Crystals of three elements: elastic constant C44, formation energy and bulk modulus

For 17 crystals of three elements, the elastic constant C44, formation energy and bulk modulus were calculated with PET-OMat-S in UPET and are given in the table.

```
crystal,C44 (GPa),formation energy (eV/atom),bulk modulus (GPa)
BaSrMg4 (P6_3mc),8,-0.093,23
LiInS2 (R3m),11,-0.873,32
In5Sb3N2 (R3m),14,0.272,41
InAgSe2 (P3m1),11,-0.358,41
Si3Ge4Sn3 (R3m),32,0.105,54
Ag2Au3Bi (R32),31,0.018,93
Cu2AgSn (Heusler),47,0.049,98
Al4CoCu3 (P3m1),34,-0.020,109
AlCoCu (half-Heusler),9,0.199,120
GaInN2 (P3m1),66,-0.169,137
AlCoCu2 (R-3m),47,0.059,139
CuRhAs (P-62m),5,-0.163,145
RuMo3Si4 (P-6m2),165,-0.367,205
CoNiRu2 (R-3m),118,0.180,224
CoPdRu2 (P4/mmm),151,0.223,227
RuMo5N6 (P-3m1),239,-0.307,328
CrMoC2 (P6_3/mmc),280,-0.018,349
```

Of all entries, In5Sb3N2 has the highest formation energy, at 0.272 eV/atom, and LiInS2 the lowest, at -0.873 eV/atom. Knowing the bulk modulus of a crystal in this table says little about its formation energy. Mean formation energy: 0.128 eV/atom for the 5 crystals that contain cobalt, -0.159 eV/atom for the rest.